The elastic constant C12, elastic constant C11, elastic constant C44 and shear modulus of 20 crystals of two elements were obtained from r2SCAN+SOC calculations performed with the unnamed code and are collected in the table.

| crystal | structure | C12 (GPa) | C11 (GPa) | C44 (GPa) | shear modulus (GPa) |
|---|---|---|---|---|---|
| CdSe | wurtzite | 44.04 | 72 | 13 | 14.91 |
| ReO3 | ReO3 type | 60.11 | 675 | 75 | 137.60 |
| CdTe | wurtzite | 32.93 | 59 | 11 | 13.57 |
| CdS | wurtzite | 51.92 | 84 | 15 | 16.96 |
| HfW2 | cubic Laves | 171.67 | 348 | 113 | 102.48 |
| TaZn2 | cubic Laves | 95.19 | 317 | 105 | 107.15 |
| SnTe | rock salt | 3.68 | 124 | 18 | 29.92 |
| WO3 | ReO3 type | 50.75 | 668 | 75 | 137.86 |
| TcO3 | ReO3 type | 60.77 | 586 | 73 | 126.08 |
| TiRu | CsCl type | 118.91 | 449 | 92 | 116.45 |
| HfMo2 | cubic Laves | 164.34 | 294 | 80 | 73.55 |
| RuSi | CsCl type | 145.92 | 555 | 87 | 123.67 |
| NbN | rock salt | 148.18 | 678 | 74 | 127.48 |
| AlRu | CsCl type | 156.80 | 349 | 135 | 117.90 |
| ZrZn2 | cubic Laves | 73.39 | 194 | 59 | 59.59 |
| MoO3 | ReO3 type | 53.38 | 588 | 69 | 122.90 |
| HfN | rock salt | 118.67 | 614 | 125 | 165.21 |
| Al2Mo | P6/mmm | 136.46 | 265 | 66 | 77.38 |
| SnSe | rock salt | 12.05 | 136 | 20 | 31.99 |
| GeO2 | P4_12_12 | 2.36 | 49 | 47 | 25.80 |

The extremes of the elastic constant C11 are given by NbN with 678 GPa at the upper end and by GeO2 with 49 GPa at the lower end. The elastic constant C11 and the shear modulus are found to rise together in most cases. A departure from this tendency is seen for NbN and HfN. Although the elastic constant C11 of NbN (678 GPa) is higher than that of HfN (614 GPa), its shear modulus is lower, at 127.48 GPa against 165.21 GPa. An exception is likewise recorded for CdSe relative to GeO2. The higher elastic constant C11 belongs to CdSe, at 72 GPa against 49 GPa, yet a shear modulus of 14.91 GPa is obtained for CdSe, which is lower than the 25.80 GPa of GeO2. In the series CdS 84 GPa, CdSe 72 GPa, CdTe 59 GPa, where a single element is replaced by the next element down its group, the elastic constant C11 falls at each step. For the 3 entries that contain cadmium, the elastic constant C11 averages 72 GPa. The remaining entries average 405 GPa.